## Data for films with (001) faces that contain gallium: density of states near the Fermi level and surface energy

I used VASP 6.6.1 with PBE to calculate the density of states near the Fermi level and surface energy of 12 films with (001) faces that contain gallium. The table collects the results.

| crystal | crystal structure | film | DOS within 0.2 eV of the Fermi level (states/eV per atom) | surface energy (J/m²) |
|---|---|---|---|---|
| Al2Ga(001) | C2/m | 18.8 Å | 0.455 | 0.7 |
| GaHg(001) | P2_13 | 11.4 Å | 0.312 | 0.1 |
| Ga(001) | Cmce | 7.0 Å | 0.407 | 0.5 |
| Ti3Al2Ga(001) | P2/m | 20.8 Å | 1.022 | 1.7 |
| Ga2Co(001) | P4/mmm | 22.8 Å | 0.551 | 1.1 |
| GaAu(001) | Pnma | 12.9 Å | 0.335 | 0.8 |
| Ga2Ni3Sb2(001) | C2/m | 15.4 Å | 0.419 | 0.6 |
| Ga4Ni3(001) | C2/m | 13.9 Å | 0.502 | 1.1 |
| GaW4S8(001) | F-43m | 9.8 Å | 0.358 | 0.4 |
| MnGaGe(001) | P4/nmm | 17.6 Å | 0.513 | 1.0 |
| GaPt(001) | P2_13 | 5.0 Å | 0.455 | 1.0 |
| V4GaS8(001) | F-43m | 14.6 Å | 0.321 | 0.3 |

Crystals with a higher density of states near the Fermi level mostly have a higher surface energy as well. The tendency does not hold for Ga(001) and GaAu(001). The density of states near the Fermi level of Ga(001) is higher (0.407 states/eV per atom against 0.335 states/eV per atom), but its surface energy (0.5 J/m²) is lower than that of GaAu(001) (0.8 J/m²). Of the crystals listed, Ti3Al2Ga(001) has the highest density of states near the Fermi level (1.022 states/eV per atom) and GaHg(001) the lowest density of states near the Fermi level (0.312 states/eV per atom).